**Table of electron affinity, ionisation energy and band gap for films with (110) faces**

Below are 6 films with (110) faces with their electron affinity, ionisation energy and band gap, all computed with LDA using GPAW 26.7.0 with local orbitals. The calculations use structures relaxed previously with rev-vdW-DF2.

| crystal | film | electron affinity (eV) | ionisation energy (eV) | band gap (eV) |
|---|---|---|---|---|
| GePb2Se3(110) | 13 Å, Ge at the surface | 4.8 | 5.29 | 0.5 |
| SnPb2Se3(110) | 13 Å, Sn at the surface | 4.3 | 5.04 | 0.7 |
| PbSe(110) | 13 Å, Pb at the surface | 4.0 | 4.74 | 0.8 |
| MgSn2PbS4(110) | 12 Å, Mg at the surface | 3.6 | 4.53 | 0.9 |
| PbSnS2(110) | 8 Å, Sn at the surface | 4.0 | 5.05 | 1.1 |
| PbS(110) | 8 Å, Pb at the surface | 3.5 | 4.72 | 1.2 |

Crystals with a larger electron affinity tend to have a smaller band gap. The tendency fails for PbSnS2(110) compared with MgSn2PbS4(110). Its electron affinity is larger (4.0 eV against 3.6 eV), but its band gap is larger (1.1 eV against 0.9 eV).

No crystal in the table exceeds PbS(110) in band gap (1.2 eV), and none falls below GePb2Se3(110) (0.5 eV). If the table is split, the 3 crystals that contain sulfur come to a mean band gap of 1.1 eV, the rest to 0.7 eV.